## Computed densities of states near the Fermi level of crystals of space group Immm

Calculations with PBEsol in Quantum ESPRESSO 7.5 supplied the densities of states near the Fermi level of the 16 crystals of space group Immm shown in the table. Before these calculations, the structures had been relaxed using PBE. The mean atomic mass is given by the composition alone and requires no calculation of the crystal.

| crystal | DOS within 0.2 eV of the Fermi level (states/eV per atom) | mean atomic mass (u) |
|---|---|---|
| Sr2CuO3 | 0.123 | 48 |
| TiAl2 | 0.986 | 34 |
| Al6Co | 0.336 | 32 |
| ZrNb2N3 | 0.387 | 53 |
| Zr2NbO6 | 0.648 | 41 |
| Pd3Pt2 | 2.001 | 142 |
| PtRu2 | 0.819 | 132 |
| TaNb2N3 | 0.448 | 68 |
| RhRu2 | 1.114 | 102 |
| Al2Ni | 0.266 | 38 |
| Nb2MoN3 | 0.580 | 54 |
| Al2Cu | 0.347 | 39 |
| HfTi2CN2 | 0.332 | 52 |
| GaSb | 0.409 | 96 |
| Na2CuO2 | 0.290 | 28 |
| IrRu2 | 1.000 | 131 |

The mean atomic mass and the density of states near the Fermi level tend to rise together in this table. Take ZrNb2N3 and TiAl2. The mean atomic mass of ZrNb2N3 is higher, 53 u against 34 u, but its density of states near the Fermi level, 0.387 states/eV per atom, is lower than that of TiAl2, 0.986 states/eV per atom. Likewise, Sr2CuO3 and Al6Co do not follow the pattern. With 48 u, Sr2CuO3 has the higher mean atomic mass of the two, compared with 32 u for Al6Co, yet the density of states near the Fermi level of Sr2CuO3 (0.123 states/eV per atom) is lower than that of Al6Co (0.336 states/eV per atom). The 3 crystals that contain copper have a mean density of states near the Fermi level of 0.253 states/eV per atom. For the others, the mean is 0.717 states/eV per atom. Among the crystals listed, Pd3Pt2 has the highest density of states near the Fermi level, at 2.001 states/eV per atom, and Sr2CuO3 the lowest density of states near the Fermi level, at 0.123 states/eV per atom.